The bulk modulus, elastic constant C33 and density of crystals that contain barium

This table brings together 15 crystals that contain barium and reports their bulk modulus, elastic constant C33 and density, which we compute with PBE in VASP.

\begin{tabular}{lrrr}
\hline
crystal & bulk modulus (GPa) & C33 (GPa) & density (g/cm³) \\
\hline
BaMg4Si3 (P4/mmm) & 52.0 & 101 & 2.9 \\
Ba2ZrO4 (I4/mmm) & 106.3 & 181 & 5.9 \\
Ba2TaGaO6 (P4/mmm) & 143.7 & 185 & 7.6 \\
BaMgSe2 (R-3m) & 45.1 & 80 & 4.7 \\
Ba3Se2S (P-6m2) & 36.6 & 74 & 4.6 \\
CsBaBr2Cl (P4/mmm) & 15.3 & 41 & 3.2 \\
BaCa2AsP (P4mm) & 27.9 & 39 & 2.9 \\
Ba2PbO4 (I4/mmm) & 84.9 & 169 & 7.0 \\
Ba2ZrTaO6 (P4/mmm) & 161.5 & 307 & 7.3 \\
BaCaSn2O6 (P4/mmm) & 140.5 & 269 & 6.0 \\
BaPbF4 (R-3m) & 60.2 & 90 & 6.0 \\
BaLiPdH3 (P6\_3/mmc) & 38.9 & 102 & 4.7 \\
BaCd2TeC (P3m1) & 44.9 & 84 & 6.3 \\
Ba2ZrHfO6 (P4/mmm) & 154.2 & 302 & 7.1 \\
BaZr2PbO6 (P4/mmm) & 153.1 & 294 & 6.9 \\
\hline
\end{tabular}

Crystals with a higher elastic constant C33 tend to have a higher bulk modulus as well. BaLiPdH3 and BaMgSe2 run against this trend: BaLiPdH3 has the higher elastic constant C33 (102 GPa against 80 GPa), yet its bulk modulus is lower, 38.9 GPa against 45.1 GPa. Averaged over the 7 crystals that contain oxygen, the bulk modulus comes to 134.9 GPa, compared with 40.1 GPa for the rest. CsBaBr2Cl has the lowest bulk modulus of the set and Ba2ZrTaO6 the highest, with 15.3 GPa and 161.5 GPa.

Calculations with PBE usually yield slightly too large volumes and, as a result, slightly too low densities. Calculations like these do not establish that every crystal here can be made. Several exist only on paper.